For 8 crystals that contain platinum, the table gives the mean nearest-neighbour distance and density as calculated with SevenNet-l3i5 in SevenNet. The formula gives the mean atomic mass, so no calculation enters it.

```
crystal             mean atomic mass (u)  mean nearest-neighbour distance (Å)  density (g/cm³)
Ni3PtSi4 (Pmc2_1)                  60.44                                 2.31             7.74
Cu3Pt (R-3m)                       96.43                                 2.58            12.14
FeNiPt (P3m1)                     103.21                                 2.49            13.55
CoNiPdPt (Cmmm)                   104.78                                 2.56            12.88
PtRu9 (P-6m2)                     110.47                                 2.67            12.96
CuPt (P4/mmm)                     129.31                                 2.60            15.59
CdFePtPb (P4mm)                   142.63                                 2.82            12.96
GaPt3 (Cu3Au type)                163.74                                 2.79            17.70
```

As a rule, where the mean atomic mass is higher, the mean nearest-neighbour distance is larger too. One departure is seen for FeNiPt, whose mean atomic mass of 103.21 u is higher than the 96.43 u of Cu3Pt, while its mean nearest-neighbour distance of 2.49 Å is smaller than the 2.58 Å of Cu3Pt. The mean nearest-neighbour distance ranges from 2.31 Å for Ni3PtSi4 to 2.82 Å for CdFePtPb.